The formation energy, minimum direct gap and mean nearest-neighbour distance of crystals that contain cadmium from calculation

The table lists the formation energy, minimum direct gap and mean nearest-neighbour distance of 10 crystals that contain cadmium, calculated with PBE in the unnamed plane-wave code. The column for mean atomic mass followed from the composition alone and did not depend on the calculations.

```
crystal,formation energy (eV/atom),minimum direct gap (eV),mean nearest-neighbour distance (Å),mean atomic mass (u)
CdSn4Te2S3 (R3m),-0.3509,0.664,2.9186,94
CdSnPb4Te6 (P-3m1),-0.3668,0.659,3.2103,152
Mg2ZnCdTe4 (Cm),-0.6572,1.339,2.7548,92
Zn2Cd3S5 (Cm),-0.7101,1.288,2.4403,63
K2Cd2I3Cl3 (P-4m2),-1.2022,1.151,2.9385,79
Zn6CdO7 (C2/m),-1.2094,0.620,2.1342,44
Zn2Ga2CdO6 (R3m),-1.4587,0.394,1.9967,44
CaZn4CdO6 (Cm),-1.5454,0.883,2.0251,43
Mg3CdGe4O8 (Pm),-1.5900,1.401,1.9335,38
Cd2SiO4 (Pbam),-1.6128,0.954,1.9579,45
```

The extremes of the mean nearest-neighbour distance were 3.2103 Å for CdSnPb4Te6 and 1.9335 Å for Mg3CdGe4O8. In general, a larger mean nearest-neighbour distance went together with a higher formation energy, although not in every case. The tendency did not hold for K2Cd2I3Cl3 compared with Mg2ZnCdTe4: with a larger mean nearest-neighbour distance (2.9385 Å against 2.7548 Å), K2Cd2I3Cl3 had a lower formation energy, -1.2022 eV/atom against -0.6572 eV/atom.